The table lists volume per atom, electronic permittivity and band gap for 10 crystals that contain beryllium, calculated with r2SCAN in the unnamed code.

| crystal | volume per atom (Å³) | electronic relative permittivity | band gap (eV) |
|---|---|---|---|
| Mg4BeCdTe6 (Cm) | 31.93 | 5.612 | 2.796 |
| BeCd2Te3 (Imm2) | 30.51 | 7.406 | 1.713 |
| ZnBeTe2 (R3m) | 25.60 | 7.331 | 2.194 |
| Be5CdTe6 (P31m) | 24.43 | 7.009 | 2.387 |
| Zn3BeSe4 (P-43m) | 21.25 | 6.174 | 2.478 |
| Be2AlCuS4 (I-42m) | 16.35 | 5.500 | 2.650 |
| BeS (zinc blende) | 14.43 | 4.940 | 3.589 |
| MgBe2P2 (P-3m1) | 14.27 | 8.630 | 1.067 |
| ZnBeGe2N4 (I-4) | 10.24 | 5.289 | 2.905 |
| BeO (zinc blende) | 6.84 | 2.956 | 7.786 |

Sorting by electronic permittivity roughly reverses the order by band gap: the higher the electronic permittivity, the smaller the band gap, on the whole. Not every pair follows the rule. The electronic permittivity of Mg4BeCdTe6 is higher than that of Be2AlCuS4, 5.612 against 5.500, yet its band gap, 2.796 eV, is larger than that of Be2AlCuS4, 2.650 eV. At the top in band gap stands BeO with 7.786 eV, at the bottom MgBe2P2 with 1.067 eV.